I computed the formation energy, density and volume per atom for 17 crystals of space group P3m1 with PET-MAD-S 1.6, using UPET, and collect the results in the following table. I obtained the mean atomic mass from the formula of each crystal, not from the calculations.

```
crystal,mean atomic mass (u),formation energy (eV/atom),density (g/cm³),volume per atom (Å³)
TiSi3C4,23,-0.28,3.4,11.0
MgZn3S4,44,-1.17,3.6,20.4
YAl5N6,26,-1.52,3.7,11.6
YAl4BN6,24,-1.27,3.7,10.8
Al4B2As5N,43,0.04,3.9,18.5
ScCuS2,43,-1.53,3.9,18.2
Al2BAs3,48,-0.24,4.0,19.9
Al3SbN2,38,-0.86,4.1,15.5
Si3Ge4Sn,62,0.06,4.4,23.2
SiGe7,67,0.01,4.9,22.6
Al2GaB3Sb6,74,0.22,5.2,23.4
In2SbAs,107,-0.28,5.6,31.6
Ga5InN6,46,-0.54,6.3,12.0
Ga3InN4,48,-0.48,6.4,12.4
Nb5MoB3C3,52,-0.54,7.5,11.6
In3Cu,102,0.09,7.7,21.9
WMoC2,76,0.41,10.0,12.7
```

In most cases, the crystal with the larger volume per atom also has the higher mean atomic mass. Not every pair follows this. For Al4B2As5N the volume per atom is 18.5 Å³ and for Nb5MoB3C3 it is 11.6 Å³, so Al4B2As5N has the larger volume per atom, yet the mean atomic mass of Al4B2As5N, 43 u, is lower than that of Nb5MoB3C3, 52 u.